For 14 crystals of three elements, the band gap, effective hole mass and effective electron mass were calculated in GPAW 26.7.0 at the PW91 level and are listed in the table. The geometries used here were relaxed with PBEsol in a separate step. The mean atomic mass is not a calculated result. It follows from the formula.

| crystal | structure | band gap (eV) | hole mass (mₑ) | electron mass (mₑ) | mean atomic mass (u) |
|---|---|---|---|---|---|
| GaIn3P4 | P-43m | 0.8 | 0.15 | 0.07 | 67 |
| ZnCd2Te3 | Imm2 | 0.8 | 0.17 | 0.07 | 112 |
| Zn6Te5Se | C2 | 1.2 | 0.20 | 0.09 | 92 |
| Ga3AsP2 | P3m1 | 1.3 | 0.17 | 0.09 | 58 |
| MgZn2Se3 | I-4m2 | 1.7 | 0.32 | 0.13 | 65 |
| Al2SbAs | C222 | 1.2 | 0.21 | 0.20 | 63 |
| AlGa2N3 | P6_3mc | 2.6 | 0.59 | 0.22 | 35 |
| Al5GaN6 | P31m | 3.8 | 0.65 | 0.29 | 24 |
| LiYTe2 | R-3m | 0.8 | 0.37 | 0.37 | 88 |
| LiScTe2 | R-3m | 0.4 | 0.27 | 0.48 | 77 |
| CdCO3 | R-3c | 2.9 | 1.67 | 0.59 | 34 |
| BaTiS3 | P3m1 | 0.8 | 0.99 | 0.85 | 56 |
| Al2SiO5 | Pnnm | 5.0 | 2.97 | 0.91 | 20 |
| Sc2AlN3 | Imm2 | 2.4 | 2.13 | 0.96 | 26 |

Averaged over the 3 crystals that contain zinc, the effective electron mass is 0.10 mₑ. For the rest it is 0.46 mₑ. The effective hole mass mostly follows the effective electron mass. A crystal whose effective electron mass is larger usually also has a larger effective hole mass. The tendency does not hold for LiScTe2 and AlGa2N3. With an effective electron mass of 0.48 mₑ against 0.22 mₑ, LiScTe2 still has an effective hole mass of 0.27 mₑ, which is smaller than the 0.59 mₑ of AlGa2N3.